**Calculated minimum direct gap and ionisation energy for films with (110) faces**

Each of the 15 films with (110) faces in this table has its minimum direct gap and ionisation energy given, calculated with LDA in Quantum ESPRESSO.

<table>
<tr><th>crystal</th><th>crystal structure</th><th>film</th><th>minimum direct gap (eV)</th><th>ionisation energy (eV)</th></tr>
<tr><td>CdTe(110)</td><td>zinc blende</td><td>11.4 Å</td><td>1.225</td><td>5.37</td></tr>
<tr><td>B5P3N2(110)</td><td>–</td><td>8 Å, N at the surface</td><td>0.853</td><td>5.27</td></tr>
<tr><td>Pb2SeS(110)</td><td>P4/mmm</td><td>11.9 Å</td><td>0.878</td><td>4.57</td></tr>
<tr><td>LiSi2N3(110)</td><td>Cmc2_1</td><td>9.1 Å</td><td>3.768</td><td>5.82</td></tr>
<tr><td>ZrSiO4(110)</td><td>I4_1/amd</td><td>7.0 Å</td><td>4.279</td><td>8.07</td></tr>
<tr><td>InSb(110)</td><td>zinc blende</td><td>9.1 Å</td><td>0.770</td><td>4.74</td></tr>
<tr><td>ZnTe(110)</td><td>zinc blende</td><td>10.6 Å</td><td>1.731</td><td>5.25</td></tr>
<tr><td>HfO2(110)</td><td>rutile</td><td>13.5 Å</td><td>3.856</td><td>7.63</td></tr>
<tr><td>MgZnO2(110)</td><td>P4/mmm</td><td>12.6 Å</td><td>2.923</td><td>4.77</td></tr>
<tr><td>SiO2(110)</td><td>I-4</td><td>18.5 Å</td><td>3.879</td><td>8.07</td></tr>
<tr><td>ScAlN2(110)</td><td>P4/mmm</td><td>6.4 Å</td><td>1.297</td><td>3.83</td></tr>
<tr><td>KNa2TlH4(110)</td><td>–</td><td>10 Å, Tl at the surface</td><td>1.500</td><td>3.70</td></tr>
<tr><td>PbSe(110)</td><td>rock salt</td><td>4.4 Å</td><td>1.666</td><td>4.95</td></tr>
<tr><td>Pb5SeS4(110)</td><td>I4/mmm</td><td>5.9 Å</td><td>1.229</td><td>4.49</td></tr>
<tr><td>MgO(110)</td><td>–</td><td>8 Å, Mg at the surface</td><td>3.119</td><td>5.76</td></tr>
</table>

Crystals with a higher ionisation energy mostly have a larger minimum direct gap too. KNa2TlH4(110) and B5P3N2(110) are one counterexample. The ionisation energy of B5P3N2(110) (5.27 eV) is higher than that of KNa2TlH4(110) (3.70 eV), but the minimum direct gap of B5P3N2(110) (0.853 eV) is smaller than that of KNa2TlH4(110) (1.500 eV). Mean ionisation energy: 7.32 eV for the 3 crystals that contain silicon, 5.03 eV for all others. Same ionisation energy within a small margin, 4.74 eV for InSb(110) and 4.77 eV for MgZnO2(110), but a clear gap in minimum direct gap: 0.770 eV and 2.923 eV.